For 6 crystals that contain copper, the table gives the density, elastic constant C12, volume per atom and elastic constant C44 as calculated in CP2K 2026.2 at the rev-vdW-DF2 level.

```
crystal	density (g/cm³)	C12 (GPa)	volume per atom (Å³)	C44 (GPa)
K2CuAsCl6 (Fm-3m)	2.875	27.2	24.80	15
K2CuPCl6 (Fm-3m)	2.709	28.6	23.62	17
CuCl (zinc blende)	4.192	52.1	19.61	8
ScCu (CsCl type)	5.316	73.2	16.95	50
Al2Cu (antifluorite)	4.032	63.2	16.13	61
Cu3Pt (Cu3Au type)	12.373	151.5	12.94	85
```

- Crystals with a larger volume per atom mostly have a lower elastic constant C44.
- The tendency does not hold for K2CuAsCl6 and CuCl. Although K2CuAsCl6 has a larger volume per atom (24.80 Å³ against 19.61 Å³), its elastic constant C44 of 15 GPa is higher than the 8 GPa of CuCl.
- Of all entries, Cu3Pt has the highest elastic constant C44 (85 GPa) and CuCl the lowest elastic constant C44 (8 GPa).